Density of states near the Fermi level and maximum atomic spin moment of crystals that contain oxygen

Below are 9 crystals that contain oxygen. For each, the density of states near the Fermi level and maximum atomic spin moment are given. The values come from r2SCAN+rVV10 calculations in the unnamed code. The geometries come from an earlier relaxation with PBEsol.

| crystal | structure | DOS within 0.2 eV of the Fermi level (states/eV per atom) | max. spin moment of an atom (μB) |
|---|---|---|---|
| KLaTaFeO6 | P4mm | 0.09 | 3.8 |
| BiFeO3 | R3c | 0.30 | 3.7 |
| BiFeO3 | R3m | 0.35 | 3.5 |
| BiFeO3 | cubic perovskite | 0.39 | 3.1 |
| CaFeSO | P6_3mc | 0.44 | 3.1 |
| BaHfFe2O6 | P4/mmm | 0.47 | 2.8 |
| Sr2CrGeO6 | P-3m1 | 0.43 | 1.7 |
| VO2 | P4_2/mnm | 0.43 | 0.9 |
| TiNbO4 | I-4m2 | 0.43 | 0.4 |

The maximum atomic spin moment ranges from 0.4 μB for TiNbO4 to 3.8 μB for KLaTaFeO6. There is a negative tendency. Where the maximum atomic spin moment is larger, the density of states near the Fermi level is mostly lower. Not every pair fits. For BaHfFe2O6 the maximum atomic spin moment is 2.8 μB and the density of states near the Fermi level is 0.47 states/eV per atom. For TiNbO4 they are 0.4 μB and 0.43 states/eV per atom. The density of states near the Fermi level of BaHfFe2O6 is higher, although its maximum atomic spin moment is larger. For the 6 crystals that contain iron, the maximum atomic spin moment averages 3.3 μB. The remaining crystals average 1.0 μB.